## Table of volume per atom, formation energy and maximum atomic spin moment for crystals that contain scandium

The table below gives the volume per atom, formation energy and maximum atomic spin moment of 11 crystals that contain scandium, calculated with PBE in VASP.

| crystal | structure | volume per atom (Å³) | formation energy (eV/atom) | max. spin moment of an atom (μB) |
|---|---|---|---|---|
| Sc4Fe3CoRh4 | P2/m | 15.4 | -0.539 | 2.38 |
| ScTiFeCo3 | P6_3/mmc | 13.1 | -0.308 | 2.07 |
| Sc4Ni2Pt5Ge2 | Pbam | 16.3 | -0.887 | 0.00 |
| LaScCrGa6 | F-43m | 19.2 | -0.396 | 2.06 |
| Sc2MnS4Cl2 | I4/mmm | 28.6 | -1.273 | 3.35 |
| Sc2NiIr5B2 | P4/mbm | 13.3 | -0.674 | 0.46 |
| ScAl10Fe2 | Cmcm | 15.3 | -0.327 | 0.00 |
| Sc5MnBi3 | P6_3/mcm | 22.9 | -0.401 | 1.74 |
| Sc3Cr2Si3 | Cmcm | 16.9 | -0.551 | 1.88 |
| ScGa4Co8Ni3 | R-3m | 11.9 | -0.168 | 1.18 |
| Sc2Mn21C6 | Fm-3m | 10.2 | -0.070 | 1.87 |

Where the formation energy is higher, the volume per atom is generally smaller. One departure from the tendency involves LaScCrGa6 and Sc2NiIr5B2. Although LaScCrGa6 has the higher formation energy of the two, at -0.396 eV/atom against -0.674 eV/atom, its volume per atom of 19.2 Å³ is larger than the 13.3 Å³ of Sc2NiIr5B2. At -0.070 eV/atom, the formation energy of Sc2Mn21C6 is the highest in the table. The formation energy of Sc2MnS4Cl2, at -1.273 eV/atom, is the lowest. Calculations of this kind do not show whether all of these crystals can be made, and some of them exist only on paper.